### Crystals that contain tungsten and their densities of states near the Fermi level

I calculated the densities of states near the Fermi level of 7 crystals that contain tungsten with rSCAN, running Quantum ESPRESSO 7.5, and set out the values in the table below. Before these calculations, I relaxed the structures with a different method, PBEsol. The mean atomic mass in the table is not a result of the calculations. It follows directly from the chemical formula.

| crystal | structure | DOS within 0.2 eV of the Fermi level (states/eV per atom) | mean atomic mass (u) |
|---|---|---|---|
| WP | Pnma | 0.39 | 107.4 |
| WP | WC type | 0.37 | 107.4 |
| WSi2 | fluorite | 0.76 | 80.0 |
| WSi2 | I4/mmm | 0.07 | 80.0 |
| WMoN2 | P6_3/mmc | 0.33 | 77.0 |
| WMoN2 | P-3m1 | 0.42 | 77.0 |
| TiWB3 | Cmcm | 0.37 | 52.8 |

No crystal in the table exceeds WSi2 (fluorite) in density of states near the Fermi level (0.76 states/eV per atom), and none falls below WSi2 (I4/mmm) (0.07 states/eV per atom). For these crystals, mean atomic mass and density of states near the Fermi level seem to vary independently of one another.